**Calculated effective electron masses for crystals of two elements**

The table lists 8 crystals of two elements together with their effective electron masses, as calculated with rVV10 in VASP. Unlike the other columns, the mean atomic mass comes straight from the formula rather than from the calculations.

| crystal | structure | electron mass (mₑ) | mean atomic mass (u) |
|---|---|---|---|
| CF4 | C2/c | 0.667 | 17.6 |
| SnF4 | C2/c | 0.476 | 38.9 |
| Ta2O5 | C2/m | 0.439 | 63.1 |
| Al2Se5 | C2/m | 0.233 | 64.1 |
| SnO | Cmce | 0.296 | 67.4 |
| InS | R-3m | 0.089 | 73.4 |
| SnS | Pnma | 0.215 | 75.4 |
| SnSe | Cmcm | 0.219 | 98.8 |

The effective electron mass is largest for CF4 and smallest for InS, with values of 0.667 mₑ and 0.089 mₑ. On the whole, the mean atomic mass goes down as the effective electron mass goes up, although some crystals may not fit the trend. SnSe and InS go against this. The effective electron mass of SnSe is larger (0.219 mₑ versus 0.089 mₑ), but its mean atomic mass, 98.8 u, is higher than the 73.4 u of InS.